Computed change in volume per atom, distance to the site's neighbours and substitution energy of point defects in crystals that contain lanthanum

For 14 point defects in crystals that contain lanthanum, the change in volume per atom, distance to the site's neighbours and substitution energy were computed with the unnamed plane-wave code using r2SCAN. The values are collected in the table below.

```json
[
  {"crystal": "RbLaS2", "crystal structure": "R-3m", "defect": "Lu-doped, cell of 28 atoms", "change in volume (%)": -2.2, "mean distance to neighbours (Å)": 2.7562, "substitution energy (eV)": 0.509},
  {"crystal": "La5Pb3Cl", "crystal structure": "P6_3/mcm", "defect": "Si-doped, cell of 36 atoms", "change in volume (%)": -1.2, "mean distance to neighbours (Å)": 3.6028, "substitution energy (eV)": 0.463},
  {"crystal": "La2BiO2", "crystal structure": "I4/mmm", "defect": "F-doped, cell of 25 atoms", "change in volume (%)": -1.0, "mean distance to neighbours (Å)": 2.5019, "substitution energy (eV)": -0.548},
  {"crystal": "La4BiSb", "crystal structure": "I4mm", "defect": "Si-doped, cell of 30 atoms", "change in volume (%)": -0.8, "mean distance to neighbours (Å)": 3.2874, "substitution energy (eV)": 1.557},
  {"crystal": "LaMgGa", "crystal structure": "P-62m", "defect": "Sn-doped, cell of 27 atoms", "change in volume (%)": 0.1, "mean distance to neighbours (Å)": 3.3038, "substitution energy (eV)": -0.220},
  {"crystal": "La4InTe3", "crystal structure": "I4/mmm", "defect": "Pb-doped, cell of 32 atoms", "change in volume (%)": 0.2, "mean distance to neighbours (Å)": 3.2696, "substitution energy (eV)": -0.688},
  {"crystal": "LaSi2", "crystal structure": "I4_1/amd", "defect": "Sr-doped, cell of 30 atoms", "change in volume (%)": 0.4, "mean distance to neighbours (Å)": 3.2712, "substitution energy (eV)": 0.838},
  {"crystal": "LaPt3Si", "crystal structure": "P4mm", "defect": "Ge-doped, cell of 30 atoms", "change in volume (%)": 0.6, "mean distance to neighbours (Å)": 2.4520, "substitution energy (eV)": 0.801},
  {"crystal": "La2MgZn3Al4", "crystal structure": "P-4m2", "defect": "Sn-doped, cell of 30 atoms", "change in volume (%)": 1.2, "mean distance to neighbours (Å)": 2.7220, "substitution energy (eV)": 0.086},
  {"crystal": "Sr3LaSi8", "crystal structure": "R32", "defect": "As-doped, cell of 24 atoms", "change in volume (%)": 1.3, "mean distance to neighbours (Å)": 2.5639, "substitution energy (eV)": -0.305},
  {"crystal": "LaCu2Ge2", "crystal structure": "I4/mmm", "defect": "Au-doped, cell of 25 atoms", "change in volume (%)": 1.6, "mean distance to neighbours (Å)": 2.5742, "substitution energy (eV)": -0.077},
  {"crystal": "LaGaO3", "crystal structure": "R-3c", "defect": "Ge-doped, cell of 30 atoms", "change in volume (%)": 1.7, "mean distance to neighbours (Å)": 2.0033, "substitution energy (eV)": 3.013},
  {"crystal": "LaRh3B", "crystal structure": "Pm-3m", "defect": "P-doped, cell of 40 atoms", "change in volume (%)": 2.0, "mean distance to neighbours (Å)": 2.2369, "substitution energy (eV)": -0.766},
  {"crystal": "LaAlO3", "crystal structure": "R-3c", "defect": "Bi-doped, cell of 40 atoms", "change in volume (%)": 7.3, "mean distance to neighbours (Å)": 2.2281, "substitution energy (eV)": 9.334}
]
```

Where the distance to the site's neighbours is larger, the change in volume per atom is usually smaller. The tendency is not without exceptions. Thus Sn-doped LaMgGa has a larger distance to the site's neighbours than Lu-doped RbLaS2 (3.3038 Å against 2.7562 Å), yet its change in volume per atom is larger: 0.1 % compared with -2.2 %. Another departure concerns Sr-doped LaSi2, whose distance to the site's neighbours of 3.2712 Å is larger than the 2.5019 Å of F-doped La2BiO2. Even so, the change in volume per atom of Sr-doped LaSi2 (0.4 %) is larger than that of F-doped La2BiO2 (-1.0 %). Between P-doped LaRh3B and Bi-doped LaAlO3, the distance to the site's neighbours hardly differs (2.2369 Å compared with 2.2281 Å), while the change in volume per atom differs markedly (2.0 % compared with 7.3 %). Averaged over the 3 crystals that contain oxygen, the change in volume per atom is 2.7 %, whereas the others average 0.3 %.

All defects considered here are neutral. Their energies are given for atoms exchanged with the pure elements.